# Results for crystals that contain phosphorus: shear modulus, elastic constant C11, elastic constant C13 and elastic constant C12

The table lists the shear modulus, elastic constant C11, elastic constant C13 and elastic constant C12 of 12 crystals that contain phosphorus, calculated with PBE in the unnamed plane-wave code.

```
crystal              shear modulus (GPa)  C11 (GPa)  C13 (GPa)  C12 (GPa)
Sr2SnSbP2 (P4mm)                      22       68.7      13.09         44
CoSnPF (P4/mmm)                       29       76.8      32.26         35
In2AsP (P3m1)                         27       91.7      27.32         38
Al4In4Sb3AsP4 (R3m)                   31      102.6      28.41         35
InP (wurtzite)                        31      104.0      30.77         42
InBP2 (P3m1)                          43      117.7      45.08         47
Ga3InP4 (P3m1)                        43      131.6      30.91         44
Hf2Si2PI (P4mm)                       45      198.6      27.92         46
Hf2Si2PBr (P4mm)                      56      210.6      65.28         67
Hf2Si2PCl (P4mm)                      77      213.9      73.66         74
NbCrW2P2 (P4mm)                      123      368.3      87.66        119
TaP (I4_1md)                         125      369.6     127.42        152
```

The calculated shear modulus was highest for TaP (125 GPa) and lowest for Sr2SnSbP2 (22 GPa). Crystals with a higher shear modulus mostly had a higher elastic constant C11 as well. CoSnPF was an exception when compared with In2AsP. Its shear modulus was higher, 29 GPa against 27 GPa, and yet its elastic constant C11 was lower, 76.8 GPa against 91.7 GPa. The mean shear modulus was 35 GPa for the 5 crystals that contain indium, and 68 GPa for the rest. For Hf2Si2PCl 77 GPa, Hf2Si2PBr 56 GPa, Hf2Si2PI 45 GPa, in which one element moved down its group, the shear modulus went down at every step.